This table holds calculated volume per atom and formation energy for 9 crystals of space group P2_1. The method is r2SCAN, and the program is the unnamed code. The mean atomic mass is read off the formula. It is not an output of the calculations.

| crystal | volume per atom (Å³) | mean atomic mass (u) | formation energy (eV/atom) |
|---|---|---|---|
| NbVO4 | 11.0 | 35 | -2.81 |
| HfSi2GeO8 | 17.7 | 36 | -2.78 |
| TiP2O7 | 13.1 | 22 | -2.68 |
| Mg2AlInP2O10 | 13.2 | 26 | -2.66 |
| CoNiSi2 | 10.8 | 43 | -0.45 |
| NiRuGe2 | 13.4 | 76 | -0.23 |
| Ni2SiGe | 12.0 | 55 | -0.20 |
| Mn2SiGe | 12.6 | 53 | -0.18 |
| Cu5Au5Sn2 | 16.0 | 128 | 0.01 |

The formation energy ranges from -2.81 eV/atom for NbVO4 up to 0.01 eV/atom for Cu5Au5Sn2. Crystals with a higher formation energy mostly have a higher mean atomic mass too.

Compare TiP2O7 and NbVO4. The formation energy of TiP2O7 is higher, -2.68 eV/atom against -2.81 eV/atom, but its mean atomic mass is lower: 22 u against 35 u. Compare Mg2AlInP2O10 with HfSi2GeO8 as well. The formation energy is higher for Mg2AlInP2O10 (-2.66 eV/atom) than for HfSi2GeO8 (-2.78 eV/atom), and still the mean atomic mass of Mg2AlInP2O10 is lower: 26 u against 36 u. The 4 crystals that contain oxygen have a mean formation energy of -2.73 eV/atom. The others average -0.21 eV/atom.